Below are the densities of states near the Fermi level of 11 crystals of space group P3m1, as calculated using rSCAN in VASP. Mean atomic masses are taken from the formulae rather than from the calculations.

\begin{tabular}{lrr}
\hline
crystal & mean atomic mass (u) & DOS within 0.2 eV of the Fermi level (states/eV per atom) \\
\hline
MoSi3C4 & 28.53 & 0.159 \\
NbWCN & 75.69 & 0.245 \\
NbCrCN & 42.73 & 0.488 \\
TaSn2B & 107.29 & 0.196 \\
NbCr2MoN4 & 43.61 & 0.493 \\
CuAuSnBi & 147.05 & 0.424 \\
AlMoN2 & 37.74 & 0.734 \\
NbMoCN & 53.72 & 0.296 \\
Si3C & 24.07 & 0.168 \\
HfWCN & 97.09 & 0.367 \\
WSi3C4 & 39.52 & 0.216 \\
\hline
\end{tabular}

AlMoN2 shows the highest density of states near the Fermi level in the table, at 0.734 states/eV per atom, whilst MoSi3C4 shows the lowest, at 0.159 states/eV per atom. For this set of crystals, knowing the density of states near the Fermi level gives little guide to the mean atomic mass.

Calculations of this kind do not show whether all of these crystals can be made, and some exist only on paper.